**Surface energy, electron affinity, band gap and mean nearest-neighbour distance of films with (100) faces from calculation**

I ran r2SCAN calculations in VASP 6.6.1 for 6 films with (100) faces, and the table gives the surface energy, electron affinity, band gap and mean nearest-neighbour distance that came out of them.

```
crystal,crystal structure,film,surface energy (J/m²),electron affinity (eV),band gap (eV),mean nearest-neighbour distance (Å)
Bi2O3(100),P2_1/c,10.8 Å,0.516,1.8,2.830,2.156
RbO(100),Immm,4.2 Å,0.398,0.5,1.434,2.090
SnO2(100),Pbcn,9.5 Å,1.939,6.6,1.698,2.013
HfO2(100),I4_1/amd,4.0 Å,1.089,2.6,4.844,1.964
Al2O3(100),C2/m,5.7 Å,0.755,2.1,5.171,1.781
SiO2(100),C222_1,4.3 Å,0.670,2.4,6.405,1.623
```

Of all the crystals here, SiO2(100) has the largest band gap (6.405 eV), while RbO(100) has the smallest (1.434 eV). On the whole, the band gap is smaller where the mean nearest-neighbour distance is larger, though not in every case. Compare Bi2O3(100) with RbO(100). Although Bi2O3(100) has the larger mean nearest-neighbour distance, 2.156 Å against 2.090 Å, its band gap of 2.830 eV is larger than that of RbO(100), 1.434 eV.